The density of states near the Fermi level and surface energy tabulated here were calculated for 9 films with (10-10) faces that contain silicon. The calculations used PBE and were run in VASP 6.6.1.

| crystal | crystal structure | film | DOS within 0.2 eV of the Fermi level (states/eV per atom) | surface energy (J/m²) |
|---|---|---|---|---|
| Pd2Si(10-10) | P-62m | 22.6 Å | 0.23 | 1.374 |
| HfSi(10-10) | NiAs type | 12.9 Å | 0.27 | 1.343 |
| NiPdSi(10-10) | P-62m | 15.9 Å | 0.31 | 1.704 |
| Al2Si(10-10) | CdI2 type | 17.2 Å | 0.39 | 0.823 |
| TaSiC2(10-10) | P6_3mc | 5.6 Å | 0.40 | 1.644 |
| AlCo2Si2(10-10) | P-3m1 | 10.2 Å | 0.51 | 2.202 |
| Fe2Si(10-10) | P-3m1 | 10.2 Å | 0.71 | 2.222 |
| TiCoSi(10-10) | P-62m | 20.9 Å | 0.88 | 2.785 |
| Ni3W2Si(10-10) | P6_3/mmc | 12.3 Å | 1.13 | 2.838 |

Taken as a whole, the table suggests that a higher density of states near the Fermi level usually accompanies a higher surface energy. One departure from the trend involves Pd2Si(10-10) and Al2Si(10-10). The surface energy is 1.374 J/m² for Pd2Si(10-10) and 0.823 J/m² for Al2Si(10-10), whereas the density of states near the Fermi level is 0.23 states/eV per atom and 0.39 states/eV per atom respectively, so the density of states near the Fermi level of Pd2Si(10-10) is lower despite its higher surface energy. In terms of density of states near the Fermi level, Ni3W2Si(10-10) (1.13 states/eV per atom) and Pd2Si(10-10) (0.23 states/eV per atom) mark the two ends of the range.